## Computed minimum direct gaps for a set of crystals that contain sodium

The following table gives calculated values for the minimum direct gaps of 9 crystals that contain sodium. The calculations were carried out in Elk 10.4.9 with LDA. These calculations start from crystal structures that had been relaxed with PBEsol. Only the mean atomic mass is not a calculated quantity here, as it follows from the formula.

```
crystal	structure	mean atomic mass (u)	minimum direct gap (eV)
Na2LiTlF6	Fm-3m	37.1	3.295
NaZnP	P4/nmm	39.8	0.755
RbNaO	P4/nmm	41.5	0.905
NaNbS2	P6_3/mmc	45.0	1.357
Na2LiCuSe2	P-6m2	45.7	0.206
NaInS2	R-3m	50.5	1.865
NaLiCu2Se2	P4mm	52.5	0.233
NaNbSe2	P6_3/mmc	68.5	1.173
NaSbTe2	R-3m	100.0	1.008
```

Of the crystals in the table, Na2LiTlF6 has the largest minimum direct gap, 3.295 eV, and Na2LiCuSe2 has the smallest, 0.206 eV. We find no clear connection between minimum direct gap and mean atomic mass among these crystals.